**Mean nearest-neighbour distance and band gap across crystals that contain gallium**

Here we give the mean nearest-neighbour distance and band gap for 7 crystals that contain gallium. These are calculated values, obtained with LDA in CP2K.

| crystal | mean nearest-neighbour distance (Å) | band gap (eV) |
|---|---|---|
| TiGa (P4/mmm) | 2.747 | 0.00 |
| ScAl2GaP4 (Pm) | 2.361 | 1.50 |
| AlGaInN3 (Cm) | 1.933 | 1.43 |
| Ga8As5P3 (Amm2) | 2.376 | 0.87 |
| Al3Ga2Sb3As2 (R3m) | 2.524 | 0.00 |
| GaIn2Se3 (C2/m) | 2.564 | 0.70 |
| GaIn2Te3 (C2/m) | 2.979 | 0.00 |

Where the band gap is larger, the mean nearest-neighbour distance is usually smaller. Compare ScAl2GaP4 and AlGaInN3. The band gap of ScAl2GaP4 (1.50 eV) is larger than that of AlGaInN3 (1.43 eV), but the mean nearest-neighbour distance of ScAl2GaP4 (2.361 Å) is larger than that of AlGaInN3 (1.933 Å). If we split the table into crystals that contain aluminium and those that do not, the 3 in the first group have a mean band gap of 0.98 eV and the rest a mean of 0.39 eV.